Values of minimum direct gap and effective electron mass were computed with SCAN in VASP 6.6.1 for 15 crystals of three elements. They are listed below. The geometries were taken from earlier relaxations with PBEsol. The mean atomic mass depends only on the formula and is therefore not a calculated result.

| crystal | minimum direct gap (eV) | mean atomic mass (u) | electron mass (mₑ) |
|---|---|---|---|
| Mg2ZnO3 (P-3m1) | 3.88 | 27.00 | 0.332 |
| Mg3Se2S (Imm2) | 3.43 | 43.82 | 0.235 |
| Lu3InN4 (P4/mmm) | 0.91 | 86.97 | 0.252 |
| YAlN2 (R-3m) | 2.55 | 35.98 | 0.333 |
| Ca2Nb2O7 (Cmc2_1) | 3.58 | 34.36 | 1.306 |
| Na3NbO8 (I-42m) | 3.29 | 24.16 | 2.389 |
| Cs3NbO8 (I-42m) | 3.57 | 51.64 | 2.048 |
| Y4GaN5 (R3m) | 1.66 | 49.54 | 0.234 |
| Si3GeO8 (C2/m) | 4.58 | 23.74 | 0.454 |
| HfGeO4 (P-4m2) | 1.49 | 52.52 | 0.269 |
| ZrGeO4 (Cmmm) | 1.90 | 37.98 | 0.388 |
| CdSnO3 (C2/m) | 0.92 | 55.82 | 0.169 |
| ZnGa2Te4 (I-4) | 1.41 | 102.18 | 0.348 |
| ZnGa2Se4 (I-4) | 1.94 | 74.39 | 0.158 |
| AlGaSe3 (Cm) | 1.29 | 66.72 | 0.173 |

- There is a tendency for the minimum direct gap to be smaller in crystals whose mean atomic mass is higher.
- This does not hold for Cs3NbO8 and YAlN2: Cs3NbO8 has the higher mean atomic mass of the two, 51.64 u compared with 35.98 u, while its minimum direct gap of 3.57 eV is larger than the 2.55 eV of YAlN2.
- Of the crystals in the table, 3 contain niobium. Their mean minimum direct gap is 3.48 eV, while that of the others is 2.16 eV.
- Cs3NbO8 and HfGeO4 have nearly the same mean atomic mass (51.64 u and 52.52 u) but clearly different minimum direct gaps (3.57 eV and 1.49 eV).
- Si3GeO8 has the largest minimum direct gap (4.58 eV) and Lu3InN4 the smallest (0.91 eV).